The formation energy, mean nearest-neighbour distance and density of crystals of three elements

Here are 11 crystals of three elements, each with its formation energy, mean nearest-neighbour distance and density as calculated using PBEsol in Quantum ESPRESSO 7.5.

\begin{tabular}{lrrrr}
\hline
crystal & structure & formation energy (eV/atom) & mean nearest-neighbour distance (Å) & density (g/cm³) \\
\hline
NaCaSb & P4/nmm & -0.68 & 3.08 & 3.03 \\
HgPbS2 & P-4m2 & -0.21 & 2.63 & 6.58 \\
InTlS2 & R-3m & -0.56 & 2.77 & 6.81 \\
AlNi3C & Pm-3m & -0.22 & 2.02 & 6.90 \\
SrCu2Sb2 & P4/nmm & -0.45 & 2.75 & 7.01 \\
NaTaO3 & R3c & -2.71 & 2.05 & 7.04 \\
Si3Pb3N8 & C2 & 0.00 & 1.82 & 7.51 \\
Ru4SiGe & P-6m2 & -0.05 & 2.48 & 10.47 \\
ZrHfN2 & C2 & -1.97 & 2.24 & 10.67 \\
Hf5CN4 & I4/m & -1.80 & 2.25 & 13.81 \\
AlCuPt2 & I-4m2 & -0.54 & 2.65 & 14.43 \\
\hline
\end{tabular}

Knowing the formation energy of a crystal in this table tells one little about its density. For formation energy, Si3Pb3N8 sits at the upper end of the table with 0.00 eV/atom and NaTaO3 at the lower end with -2.71 eV/atom.